We report the effective hole mass, effective electron mass and band gap of 12 crystals that contain gallium, calculated at the r2SCAN+D4 level with VASP. We used structures previously relaxed at the PBE+D3(BJ) level.

```
crystal,hole mass (mₑ),electron mass (mₑ),band gap (eV)
GaInS2 (P-6m2),0.41,0.19,1.42
AlGaIn2Se2S2 (Pm),0.36,0.19,1.44
GaInS2 (R3m),0.36,0.19,1.38
AlGa3In4Se4S4 (Pm),0.34,0.18,1.19
GaInSeS (Pm),0.31,0.15,1.12
Ga5InTe6 (Cm),0.31,0.22,1.02
Ga3InSe3S (P3m1),0.30,0.15,1.11
GaSe (P6_3mc),0.27,0.13,1.26
Ga2In4Se5S (Cm),0.24,0.13,0.86
Ga3InTeSe3 (P3m1),0.21,0.12,0.76
GaIn3Se4 (Pm),0.20,0.11,0.73
GaInTeSe (P-6m2),0.18,0.10,0.67
```

As a general tendency, the effective hole mass is larger in crystals whose band gap is larger. The trend does not hold for GaSe and Ga5InTe6. Although GaSe has the larger band gap (1.26 eV versus 1.02 eV), its effective hole mass of 0.27 mₑ is smaller than the 0.31 mₑ of Ga5InTe6.

The 3 crystals that contain tellurium have a mean band gap of 0.82 eV, compared with 1.17 eV for the rest. Among these crystals, AlGaIn2Se2S2 has the largest band gap (1.44 eV) and GaInTeSe the smallest (0.67 eV).